Table of densities of states near the Fermi level for crystals that contain indium

The 8 crystals that contain indium below are listed with their densities of states near the Fermi level, computed by r2SCAN+rVV10 in VASP. The geometries were taken from a prior relaxation with rev-vdW-DF2. The mean atomic mass is fixed by the formula and does not depend on the calculations.

```
crystal	structure	mean atomic mass (u)	DOS within 0.2 eV of the Fermi level (states/eV per atom)
InB3N4	P-6m2	25	0.08
In2SbCl	P-6m2	97	0.30
InAuB2C2	P-3m1	60	0.19
InAuSi	I4mm	113	0.43
GaInSe2	I4cm	86	0.09
InBAsN	P3m1	54	0.35
In2SbI	P-6m2	120	0.36
InBN2	P-3m1	38	0.16
```

No crystal in the table exceeds InAuSi in density of states near the Fermi level (0.43 states/eV per atom), and none falls below InB3N4 (0.08 states/eV per atom). The table shows a broad positive relation between density of states near the Fermi level and mean atomic mass: a higher density of states near the Fermi level usually accompanies a higher mean atomic mass. An exception is InBAsN: its density of states near the Fermi level is higher than that of GaInSe2 (0.35 states/eV per atom against 0.09 states/eV per atom), yet its mean atomic mass is lower (54 u against 86 u).